Results for crystals that contain silicon, transverse speed of sound and maximum zone-centre phonon frequency without LO shift

Here are the calculated transverse speed of sound and maximum zone-centre phonon frequency without LO shift for 17 crystals that contain silicon, obtained with SevenNet-0 in SevenNet 0.13.0.

| crystal | transverse speed of sound (km/s) | max. phonon at Γ, no LO shift (cm⁻¹) |
|---|---|---|
| SiCO4 (P2) | 4.80 | 1220 |
| Si3CO8 (C2) | 4.37 | 1146 |
| Mg4SiSnO8 (C2/m) | 4.14 | 669 |
| Hf2SiGeO8 (C2/m) | 3.88 | 804 |
| Hf2SiGeO8 (I-4) | 3.38 | 804 |
| TiSiO4 (Fmmm) | 3.27 | 1117 |
| SnSiO4 (F-43m) | 3.05 | 1045 |
| Hf2SiN4 (Cc) | 2.98 | 851 |
| W2MoSi6 (Immm) | 2.68 | 348 |
| TiWSi2Ge2 (F222) | 2.63 | 299 |
| Fe2SiGe (P2_1) | 2.56 | 372 |
| CoNi2PtSi4 (Pm) | 2.45 | 389 |
| HfTiW2Si4 (Pmm2) | 2.25 | 430 |
| CoPtSi (half-Heusler) | 1.97 | 361 |
| ScIrSi3 (I4mm) | 1.84 | 426 |
| PdPt2IrSi4 (Pm) | 1.37 | 339 |
| NiRuSi4 (R-3m) | 0.81 | 263 |

As a tendency, a higher maximum zone-centre phonon frequency without LO shift goes with a higher transverse speed of sound. An exception is ScIrSi3: its maximum zone-centre phonon frequency without LO shift is higher than that of TiWSi2Ge2 (426 cm⁻¹ against 299 cm⁻¹), yet its transverse speed of sound is lower (1.84 km/s against 2.63 km/s). The same kind of exception occurs for SnSiO4 and Mg4SiSnO8. Although SnSiO4 has the higher maximum zone-centre phonon frequency without LO shift of the two (1045 cm⁻¹ against 669 cm⁻¹), its transverse speed of sound is lower: 3.05 km/s against 4.14 km/s. SiCO4 has the highest transverse speed of sound in the table (4.80 km/s). The lowest transverse speed of sound belongs to NiRuSi4 (0.81 km/s).